**Table of mean nearest-neighbour distance and maximum zone-centre phonon frequency without LO shift, crystals that contain germanium**

For 6 crystals that contain germanium, the mean nearest-neighbour distance and maximum zone-centre phonon frequency without LO shift were calculated in the unnamed plane-wave code with PBE+U. The results are tabulated here.

| crystal | mean nearest-neighbour distance (Å) | max. phonon at Γ, no LO shift (cm⁻¹) |
|---|---|---|
| HfGeO4 (F-43m) | 1.78 | 988.7 |
| TiGeO4 (Cmmm) | 1.93 | 773.4 |
| HfGeO4 (Cmmm) | 1.96 | 769.6 |
| ZrGeO4 (Cmmm) | 1.96 | 756.5 |
| HfGeO4 (P-4m2) | 1.96 | 699.1 |
| Nb3GeO8 (P4/mmm) | 2.11 | 620.0 |

In most cases, the maximum zone-centre phonon frequency without LO shift is lower where the mean nearest-neighbour distance is larger. HfGeO4 (F-43m) sits at the bottom in mean nearest-neighbour distance with 1.78 Å. Nb3GeO8 sits at the top with 2.11 Å.